**Calculated substitution energy, distance to the site's neighbours and maximum atomic spin moment for point defects in crystals that contain nickel**

Each row holds one of 8 point defects in crystals that contain nickel, with its substitution energy, distance to the site's neighbours and maximum atomic spin moment as calculated by r2SCAN in the unnamed plane-wave code.

| crystal | crystal structure | defect | substitution energy (eV) | mean distance to neighbours (Å) | max. spin moment of an atom (μB) |
|---|---|---|---|---|---|
| InNi3 | Cu3Au type | Au-doped, cell of 32 atoms | 0.1 | 2.700 | 0.4 |
| NiBr2 | – | S-doped, sheet, cell of 36 atoms | 1.8 | 2.291 | 1.5 |
| NiCN2 | Cmcm | As-doped, cell of 32 atoms | 3.3 | 1.733 | 1.5 |
| NiO | R-3m | Cu-doped, cell of 28 atoms | 1.4 | 2.114 | 1.6 |
| Ni2Ge | P6_3/mmc | Fe-doped, cell of 36 atoms | 0.8 | 2.538 | 2.2 |
| MnNiF6 | R-3 | Mg-doped, cell of 32 atoms | 1.1 | 1.967 | 2.6 |
| FeNi3 | Cu3Au type | Ge-doped, cell of 32 atoms | 0.2 | 2.522 | 3.2 |
| AlNi | R-3m | Mn-doped, cell of 32 atoms | 0.5 | 2.623 | 3.3 |

Au-doped InNi3 shows the lowest substitution energy (0.1 eV), while As-doped NiCN2 shows the highest (3.3 eV). Crystals with a higher substitution energy mostly have a smaller distance to the site's neighbours. S-doped NiBr2 breaks the pattern relative to Mg-doped MnNiF6. Its substitution energy is higher (1.8 eV against 1.1 eV), while its distance to the site's neighbours is larger (2.291 Å against 1.967 Å). Defect energies here refer to neutral defects, with atoms exchanged with the pure elements.